**Table of outward shift of the neighbours and defect formation energy for point defects in crystals that contain titanium**

Outward shift of the neighbours and defect formation energy of 9 point defects in crystals that contain titanium, from MACE-MPA-0 calculations in MACE.

\begin{tabular}{lrrrr}
\hline
crystal & crystal structure & defect & mean outward shift of neighbours (Å) & defect formation energy (eV) \\
\hline
Ti3Al5Co4 & Pm & Al-on-Ti antisite (site 2 of 3), cell of 24 atoms & 0.01 & 0.533 \\
BaSr2Ti3O9 & P-3m1 & O vacancy (site 2 of 2), cell of 29 atoms & 0.18 & 4.946 \\
BaTiB2O6 & R-3 & O vacancy, cell of 29 atoms & 0.34 & 5.769 \\
ScTiN2 & R-3m & N vacancy, cell of 27 atoms & 0.09 & 3.594 \\
ZrTi5N6 & C2/m & Ti vacancy (site 2 of 3), cell of 35 atoms & 0.07 & 3.767 \\
TiTaWC3 & Imm2 & W vacancy, cell of 29 atoms & 0.07 & 3.335 \\
HfTiSi4 & Amm2 & Si vacancy (site 2 of 4), cell of 29 atoms & -0.03 & 0.966 \\
HfTi3O8 & C2/m & O vacancy (site 3 of 3), cell of 35 atoms & 0.25 & 4.043 \\
Ti2BrN2Cl & – & Cl-on-Br antisite, sheet, cell of 24 atoms & -0.02 & -0.399 \\
\hline
\end{tabular}

Outward shift of the neighbours and defect formation energy tend to rise together in this table. Against the trend, the Al-on-Ti antisite in Ti3Al5Co4 has a larger outward shift of the neighbours than the Si vacancy in HfTiSi4, 0.01 Å against -0.03 Å, while its defect formation energy of 0.533 eV is lower than the 0.966 eV of the Si vacancy in HfTiSi4. Averaged over the 3 crystals that contain oxygen, defect formation energy is 4.919 eV. The remaining crystals average 1.966 eV. The O vacancy in BaTiB2O6 tops the table in defect formation energy with 5.769 eV, and the Cl-on-Br antisite in Ti2BrN2Cl comes last with -0.399 eV. All defects are neutral. Energies assume exchange of atoms with the pure elements.